### Crystals that contain selenium: band gaps

For this report I calculated the band gaps of 15 crystals that contain selenium, using HSE06 in VASP 6.6.1, and the results are gathered in the table below. The geometries come from an earlier relaxation with r2SCAN. The mean atomic mass in the table is not a calculated result, as it follows directly from the chemical formula.

```
crystal           structure  mean atomic mass (u)  band gap (eV)
PdPt3Te5Se3              R3                 130.5           0.00
Sn3Pb5Se8              P2/m                 126.5           0.27
Ta2Se5                 C2/m                 108.1           0.00
BaWSe4               I4_1/a                 106.2           1.65
Sr3Te2Se              P-6m2                  99.5           2.71
Cu2HgSnSe4            I-42m                  95.3           0.32
Rb2Se          antifluorite                  83.3           2.68
Zn3CdSe4               Pmm2                  78.1           2.10
Ga2TeSeS                 Cc                  75.6           2.77
Zr2Se3S                P2_1                  75.2           1.12
BeCu2SnSe4              I-4                  71.3           1.22
Li2ZnGeTe2Se2            P1                  70.6           2.21
Al2CdSe4                I-4                  68.9           3.11
MgCd2SeS2              Imm2                  65.4           2.59
Na2Al2SeS3               C2                  34.4           4.43
```

Broadly speaking, the band gap falls as the mean atomic mass rises, though there are some exceptions. Sr3Te2Se goes against this. Its mean atomic mass is higher than that of BeCu2SnSe4 (99.5 u against 71.3 u), yet its band gap is larger (2.71 eV against 1.22 eV). Averaged over the 3 crystals that contain tin, the band gap is 0.60 eV, compared with 2.11 eV for the rest.

Whether each of these crystals can be made is not something this type of calculation can show, and some of them exist only on paper.